Calculated maximum zone-centre phonon frequency without LO shift, volume per atom and shear modulus of crystals of space group Cm

The table below lists the maximum zone-centre phonon frequency without LO shift, volume per atom and shear modulus of 8 crystals of space group Cm. All values were calculated with SevenNet-0+D3(BJ) in SevenNet.

```
crystal,"max. phonon at Γ, no LO shift (cm⁻¹)",volume per atom (Å³),shear modulus (GPa)
MnZnCd2Te4,185.96,31.74,9
Sn3Se4S2,261.00,23.91,15
PtSn2SeS5,303.48,20.80,18
ZnSn7O8,466.24,16.85,15
La2SiGeO7,939.34,15.30,30
Sc2Cd3SnO8,662.40,14.07,23
Y2SiGeO7,995.98,13.76,48
Sc2SiGeO7,1054.50,12.11,56
```

The shear modulus ranges from 9 GPa for MnZnCd2Te4 to 56 GPa for Sc2SiGeO7. Broadly speaking, the shear modulus increases with the maximum zone-centre phonon frequency without LO shift in this set, so that a higher maximum zone-centre phonon frequency without LO shift generally means a higher shear modulus. Not every crystal fits this picture. For ZnSn7O8 the maximum zone-centre phonon frequency without LO shift is 466.24 cm⁻¹, which is higher than the 303.48 cm⁻¹ of PtSn2SeS5, but for PtSn2SeS5 the shear modulus is 18 GPa, and that of ZnSn7O8, 15 GPa, is lower.